Computed maximum atomic spin moment, maximum gap near the Fermi level, distance to the site's neighbours and change in volume per atom of point defects in crystals that contain oxygen

We consider 7 point defects in crystals that contain oxygen. Their maximum atomic spin moment, maximum gap near the Fermi level, distance to the site's neighbours and change in volume per atom were computed in the unnamed plane-wave code at the PBEsol level and are listed below.

| crystal | crystal structure | defect | max. spin moment of an atom (μB) | max. gap near the Fermi level (eV) | mean distance to neighbours (Å) | change in volume (%) |
|---|---|---|---|---|---|---|
| SiO2 | I-42d | 12.5% Li | 0.50 | 5.022 | 1.85 | 5.814 |
| In2O3 | R-3c | Li-doped, cell of 30 atoms | 0.32 | 1.236 | 2.21 | −0.747 |
| GeO2 | P4_12_12 | In-doped, cell of 24 atoms | 0.20 | 3.014 | 2.03 | 4.344 |
| BaTiO3 | R3m | Rb-doped, cell of 45 atoms | 0.04 | 2.307 | 2.86 | 0.059 |
| CsIO3 | R3m | N-doped, cell of 45 atoms | 0.58 | 2.067 | 1.91 | 0.150 |
| TiO2 | I4_1/amd | K-doped, cell of 30 atoms | 0.62 | 1.808 | 2.56 | 10.614 |
| TiNi4SiO8 | F-43m | Bi-doped, cell of 28 atoms | 1.51 | 0.641 | 2.30 | 6.758 |

The maximum atomic spin moment spans a range from 0.04 μB for Rb-doped BaTiO3 to 1.51 μB for Bi-doped TiNi4SiO8. A trend is visible. Crystals with a larger maximum atomic spin moment mostly show a larger change in volume per atom. Not every pair follows this. Li-doped In2O3 has a maximum atomic spin moment of 0.32 μB, and In-doped GeO2 one of 0.20 μB. The change in volume per atom of Li-doped In2O3 is smaller, however, at −0.747 % compared with 4.344 %.